### Ionisation energy, band gap and electron affinity of films with (110) faces that contain oxygen from calculation

Listed below are 10 films with (110) faces that contain oxygen with their ionisation energy, band gap and electron affinity, all calculated with r2SCAN in VASP 6.6.1. Structures used here were relaxed beforehand with PBEsol.

```
crystal,crystal structure,film,ionisation energy (eV),band gap (eV),electron affinity (eV)
Si3SO5(110),–,"11 Å, S at the surface",7.381,3.53,3.85
MoSnO4(110),I4_1md,4.7 Å,6.882,3.03,3.85
Ta2O5(110),Cmmm,11.1 Å,6.814,2.84,3.98
Cd2As2SeO6(110),–,"11 Å, Se at the surface",6.659,2.09,4.57
ZrO2(110),–,"7 Å, Zr at the surface",6.125,3.78,2.35
MgO(110),rock salt,7.4 Å,4.791,2.47,2.32
MgZnO2(110),P4/mmm,10.6 Å,4.636,1.88,2.76
KTi2AlO6(110),Amm2,6.4 Å,3.984,0.72,3.26
SrO(110),rock salt,9.1 Å,3.133,2.06,1.08
BaSrO2(110),P4/mmm,10.7 Å,3.106,2.35,0.75
```

Values of ionisation energy range from 3.106 eV for BaSrO2(110) up to 7.381 eV for Si3SO5(110). Electron affinity and ionisation energy tend to rise together here: where the electron affinity is larger, the ionisation energy is usually higher too. Cd2As2SeO6(110) and Si3SO5(110) run against this tendency: Cd2As2SeO6(110) has the larger electron affinity of the two (4.57 eV against 3.85 eV), yet its ionisation energy is lower (6.659 eV against 7.381 eV).